### Crystals of space group Cm: volume per atom, Debye temperature and Young's modulus

For 17 crystals of space group Cm, I calculated the volume per atom, Debye temperature and Young's modulus with SevenNet-l3i5 in SevenNet. The results are in the table below.

<table>
<tr><th>crystal</th><th>volume per atom (Å³)</th><th>elastic Debye temperature (K)</th><th>Young's modulus (GPa)</th></tr>
<tr><td>Mg2Cd3Te4Se</td><td>34.13</td><td>166</td><td>33.21</td></tr>
<tr><td>MgZnCd4O6</td><td>15.32</td><td>286</td><td>71.07</td></tr>
<tr><td>ZnSnO3</td><td>13.22</td><td>303</td><td>72.94</td></tr>
<tr><td>AlIn3O6</td><td>12.79</td><td>316</td><td>81.46</td></tr>
<tr><td>ZnSiO3</td><td>10.76</td><td>407</td><td>82.62</td></tr>
<tr><td>Al3Ga3AsP5</td><td>21.19</td><td>407</td><td>100.31</td></tr>
<tr><td>ZrHf2SnO8</td><td>14.36</td><td>349</td><td>118.11</td></tr>
<tr><td>YScGaN3</td><td>14.37</td><td>432</td><td>124.57</td></tr>
<tr><td>Zn2GaIn3O8</td><td>12.85</td><td>407</td><td>135.41</td></tr>
<tr><td>Al3In2CuO8</td><td>11.39</td><td>468</td><td>139.19</td></tr>
<tr><td>ZrSnPb2O6</td><td>14.87</td><td>354</td><td>142.06</td></tr>
<tr><td>LuAlGa2O6</td><td>11.79</td><td>470</td><td>166.19</td></tr>
<tr><td>MgZnAl4O8</td><td>10.05</td><td>644</td><td>177.77</td></tr>
<tr><td>CoNiRu2</td><td>12.33</td><td>364</td><td>184.44</td></tr>
<tr><td>TiW3Si5</td><td>14.11</td><td>373</td><td>189.68</td></tr>
<tr><td>Hf7TiC5</td><td>15.14</td><td>362</td><td>214.88</td></tr>
<tr><td>CrMoN2</td><td>9.30</td><td>659</td><td>354.70</td></tr>
</table>

Crystals with a higher Debye temperature tend, on the whole, to have a smaller volume per atom. This does not hold for Al3Ga3AsP5 and ZnSnO3. The Debye temperature of Al3Ga3AsP5 is higher, at 407 K against 303 K, but its volume per atom is larger, at 21.19 Å³ against 13.22 Å³. Likewise, YScGaN3 has a higher Debye temperature than AlIn3O6, at 432 K against 316 K, but a larger volume per atom, at 14.37 Å³ against 12.79 Å³. Taking separately the 3 crystals that contain magnesium, I find a mean volume per atom of 19.83 Å³, compared with 13.46 Å³ for the other crystals. The volume per atom ranges from 9.30 Å³ for CrMoN2 to 34.13 Å³ for Mg2Cd3Te4Se.